The values in this table are calculated band gap and net spin moment per atom for 9 crystals that contain tantalum, obtained with LAK as implemented in VASP. The crystal structures were relaxed beforehand with r2SCAN. The mean atomic mass is not a calculated result but follows from the formula.

```
crystal	structure	mean atomic mass (u)	band gap (eV)	net moment per atom (μB)
TaFePb2O6	Pmm2	75	0.531	0.500
TaFeO4	P2_1/c	50	1.037	0.833
TiTaO4	I-4m2	49	0.000	0.137
Sr2TaRuO6	P4/mmm	55	0.000	0.104
HfTiTaRuO8	P-1	53	0.248	0.083
TiTaO4	I4_1md	49	0.216	0.167
HfTaRu2O8	C2/m	57	0.000	0.250
TaFeO4	C2/m	50	1.629	0.833
TaFeO4	Cmmm	50	1.213	0.833
```

- Where the net spin moment per atom is larger, the band gap is mostly larger too.
- HfTaRu2O8 departs from this pattern relative to HfTiTaRuO8. Its net spin moment per atom is larger, 0.250 μB against 0.083 μB, while its band gap is smaller, 0.000 eV against 0.248 eV.
- Averaged over the 4 crystals that contain iron, the net spin moment per atom is 0.750 μB. For the rest it is 0.148 μB.

These results do not establish that every listed crystal can be synthesized. Some are known only from calculations.